### Summary of work function and density of states near the Fermi level for films that contain tantalum

This memo collects calculated work function and density of states near the Fermi level for 7 films that contain tantalum. The calculations were run with rev-vdW-DF2 in VASP 6.6.1. The calculations were performed on crystal structures previously relaxed with PBE.

| crystal | crystal structure | film | work function (eV) | DOS within 0.2 eV of the Fermi level (states/eV per atom) |
|---|---|---|---|---|
| TiTaNbC3(010) | Imm2 | 6.7 Å | 3.77 | 0.29 |
| ZrTaCN(11-20) | P3m1 | 9.4 Å | 3.97 | 0.43 |
| TaNb2N3(10-10) | – | 8 Å, Ta at the surface | 4.22 | 0.48 |
| TaNiSi2(100) | Pmn2_1 | 8.2 Å | 4.63 | 0.44 |
| Ta2CoMo(110) | Heusler | 8.9 Å | 4.82 | 0.88 |
| TaNbAsP(010) | Imm2 | 6.8 Å | 4.89 | 0.60 |
| TaIrSi(010) | Pnma | 7.6 Å | 5.10 | 0.69 |

The largest work function in the table belongs to TaIrSi(010) (5.10 eV), and the smallest belongs to TiTaNbC3(010) (3.77 eV). The density of states near the Fermi level and the work function mostly move in the same direction. A crystal with a higher density of states near the Fermi level usually also has a larger work function. Comparing TaNb2N3(10-10) with TaNiSi2(100) shows an exception. The density of states near the Fermi level of TaNb2N3(10-10) is higher (0.48 states/eV per atom against 0.44 states/eV per atom), while its work function is smaller (4.22 eV against 4.63 eV).